Density of states near the Fermi level and work function for a set of single layers

The table below lists the calculated density of states near the Fermi level and work function of 11 single layers. All values were obtained with PBEsol in Quantum ESPRESSO. The geometries were taken from an earlier relaxation with PBE.

```
crystal    DOS within 0.2 eV of the Fermi level (states/eV per atom)  work function (eV)
ZrWS4                                                           0.58                6.09
ReWS4                                                           0.53                4.38
HfTiPTe2                                                        0.44                4.98
WSnS4                                                           0.33                5.92
Ca2FeClO3                                                       0.33                4.78
YCI                                                             0.30                4.50
TaFeSe4                                                         0.29                4.79
CuSnO2                                                          0.24                5.02
ZrTeSe                                                          0.22                4.93
HfTeSe                                                          0.18                4.94
ReSnS4                                                          0.17                5.50
```

The largest work function in the table belongs to ZrWS4, at 6.09 eV, and the smallest to ReWS4, at 4.38 eV. In this table, the work function and the density of states near the Fermi level show no clear relation to each other. If the table is split into the 4 crystals that contain sulfur and the remainder, the mean work function is 5.47 eV in the first group and 4.85 eV in the second.